Table of calculated volume per atom and formation energy for crystals of space group C222_1

The volume per atom and formation energy reported here for 8 crystals of space group C222_1 are calculated values. They were obtained with SevenNet, using SevenNet-0. Mean atomic masses were obtained from the chemical formulas rather than from the calculations.

```
crystal    volume per atom (Å³)  formation energy (eV/atom)  mean atomic mass (u)
SiO2                       15.8                     −2.8432                    20
AlPO4                      15.8                     −2.7031                    20
ZrSiO4                     21.6                     −2.9551                    31
SnSiO4                     17.8                     −2.0930                    35
SnO2                       23.7                     −1.3137                    50
Y3TaO7                     13.7                     −3.4371                    51
AlGaIn3P5                  24.0                     −0.3285                    60
In3As2P                    28.3                     −0.2229                    88
```

Where the volume per atom is larger, the formation energy is mostly higher too. One deviation from the trend is found when ZrSiO4 is compared with AlPO4: with a larger volume per atom (21.6 Å³ against 15.8 Å³), ZrSiO4 nevertheless has a formation energy that is lower (−2.9551 eV/atom against −2.7031 eV/atom).